For 11 crystals of space group P3m1 that contain oxygen, we report the mean nearest-neighbour distance and band gap as obtained from calculations with r2SCAN, run in VASP.

\begin{tabular}{lrr}
\hline
crystal & mean nearest-neighbour distance (Å) & band gap (eV) \\
\hline
Zn2CdSnO4 & 2.0750 & 0.000 \\
SrGeCO & 2.1015 & 0.000 \\
Zn5CuO6 & 1.9684 & 0.000 \\
AlCdCuO3 & 2.0516 & 0.000 \\
GeSnCO & 2.1064 & 0.000 \\
ZrHfTiO6 & 2.1131 & 2.303 \\
Rb2KNb3O9 & 2.0680 & 2.904 \\
ZrHfTiPb3O9 & 2.0800 & 3.170 \\
La2Lu2Y2O9 & 2.3048 & 4.049 \\
LuScO3 & 2.1482 & 4.173 \\
ZrSi2GeO8 & 1.6551 & 4.783 \\
\hline
\end{tabular}

The band gaps do not follow the mean nearest-neighbour distances in any clear way across this set. The mean nearest-neighbour distance hardly separates SrGeCO (2.1015 Å) from ZrHfTiO6 (2.1131 Å), while the band gap does: 0.000 eV against 2.303 eV.